## Density of states near the Fermi level and formation energy of crystals of space group Im-3m

We ran PBE calculations in CP2K for 8 crystals of space group Im-3m. The table shows the resulting density of states near the Fermi level and formation energy.

\begin{tabular}{lrr}
\hline
crystal & DOS within 0.2 eV of the Fermi level (states/eV per atom) & formation energy (eV/atom) \\
\hline
Hg4Pt & 0.18 & -0.11 \\
NbW7 & 0.43 & -0.03 \\
NbMo7 & 0.57 & -0.05 \\
NbAg7 & 1.61 & 0.37 \\
Ti7Nb & 2.14 & 0.08 \\
NbIn7 & 0.86 & 0.21 \\
Sc4Al3Ru & 0.60 & -0.51 \\
Ta4Al3Ru & 0.97 & 0.03 \\
\hline
\end{tabular}

- The formation energy ranges from -0.51 eV/atom for Sc4Al3Ru to 0.37 eV/atom for NbAg7.
- The density of states near the Fermi level tends to follow the formation energy. Higher values of one mostly come with higher values of the other.
- The tendency does not hold for NbW7 compared with Sc4Al3Ru. NbW7 has the higher formation energy, -0.03 eV/atom against -0.51 eV/atom. Its density of states near the Fermi level of 0.43 states/eV per atom is still lower than the 0.60 states/eV per atom of Sc4Al3Ru.
- Among the entries, 5 contain niobium. Their formation energy averages 0.12 eV/atom, while the other crystals average -0.20 eV/atom.